None of the values below were measured. The electron affinity and mean nearest-neighbour distance of these 12 films with (11-20) faces that contain phosphorus were calculated with PBE in VASP.

```json
[
  {"crystal": "CaZrPN(11-20)", "crystal structure": "R3m", "film": "5.3 Å", "electron affinity (eV)": 2.9, "mean nearest-neighbour distance (Å)": 2.267},
  {"crystal": "AlGa2In2P5(11-20)", "crystal structure": "R3m", "film": "8.0 Å", "electron affinity (eV)": 4.0, "mean nearest-neighbour distance (Å)": 2.412},
  {"crystal": "CdSnSbP(11-20)", "crystal structure": "R3m", "film": "6.6 Å", "electron affinity (eV)": 4.9, "mean nearest-neighbour distance (Å)": 2.595},
  {"crystal": "Ga2AsP(11-20)", "crystal structure": "R3m", "film": "6.0 Å", "electron affinity (eV)": 4.8, "mean nearest-neighbour distance (Å)": 2.394},
  {"crystal": "Al3In2As3P2(11-20)", "crystal structure": "R3m", "film": "6.2 Å", "electron affinity (eV)": 4.8, "mean nearest-neighbour distance (Å)": 2.451},
  {"crystal": "GaInAsP(11-20)", "crystal structure": "R3m", "film": "8.3 Å", "electron affinity (eV)": 3.9, "mean nearest-neighbour distance (Å)": 2.440},
  {"crystal": "InP(11-20)", "crystal structure": "wurtzite", "film": "4.2 Å", "electron affinity (eV)": 3.5, "mean nearest-neighbour distance (Å)": 2.509},
  {"crystal": "Cd2Si2As3P(11-20)", "crystal structure": "–", "film": "8 Å, P at the surface", "electron affinity (eV)": 4.6, "mean nearest-neighbour distance (Å)": 2.375},
  {"crystal": "Al4SbAs2P(11-20)", "crystal structure": "P3m1", "film": "4.1 Å", "electron affinity (eV)": 3.7, "mean nearest-neighbour distance (Å)": 2.411},
  {"crystal": "BP(11-20)", "crystal structure": "wurtzite", "film": "14.4 Å", "electron affinity (eV)": 4.4, "mean nearest-neighbour distance (Å)": 1.934},
  {"crystal": "Ga5SbAs2P2(11-20)", "crystal structure": "R3m", "film": "6.1 Å", "electron affinity (eV)": 4.7, "mean nearest-neighbour distance (Å)": 2.435},
  {"crystal": "Al4InAs2P3(11-20)", "crystal structure": "R3m", "film": "8.0 Å", "electron affinity (eV)": 4.2, "mean nearest-neighbour distance (Å)": 2.393}
]
```

CdSnSbP(11-20) tops the list for electron affinity with 4.9 eV, while CaZrPN(11-20) comes last with 2.9 eV. In this table, mean nearest-neighbour distance and electron affinity show no clear relation to each other. With a mean nearest-neighbour distance of 2.394 Å against 2.411 Å, Ga2AsP(11-20) and Al4SbAs2P(11-20) are close in that respect. Their electron affinities are not, at 4.8 eV and 3.7 eV.